### A survey of crystals of space group Cm: computed density, effective electron mass and effective hole mass

The following table reports calculated values of the density, effective electron mass and effective hole mass for 8 crystals of space group Cm, obtained at the vdW-DF-cx level in SIESTA.

| crystal | density (g/cm³) | electron mass (mₑ) | hole mass (mₑ) |
|---|---|---|---|
| Sc4AlInN6 | 5.05 | 0.403 | 0.44 |
| Mg2ZnCdS4 | 3.20 | 0.189 | 0.48 |
| Mg2ZnCdSe4 | 4.22 | 0.126 | 0.34 |
| Mg2ZnCdTe4 | 4.59 | 0.111 | 0.28 |
| Mg2ZnHgTe4 | 5.15 | 0.102 | 0.40 |
| AlGa2As2P | 4.25 | 0.078 | 0.18 |
| Cd2TeSe | 5.76 | 0.060 | 0.18 |
| Cd4TeSe3 | 5.69 | 0.060 | 0.18 |

In most of these crystals a larger effective electron mass is matched by a lower density, although this holds as a tendency rather than a rule. A counterexample is provided by Sc4AlInN6, whose effective electron mass is larger than that of Mg2ZnCdSe4 (0.403 mₑ against 0.126 mₑ) while its density is higher (5.05 g/cm³ against 4.22 g/cm³). The density spans the range from 3.20 g/cm³ for Mg2ZnCdS4 to 5.76 g/cm³ for Cd2TeSe.

It should be kept in mind that such calculations cannot establish whether every one of these crystals can actually be made, and some are known only on paper.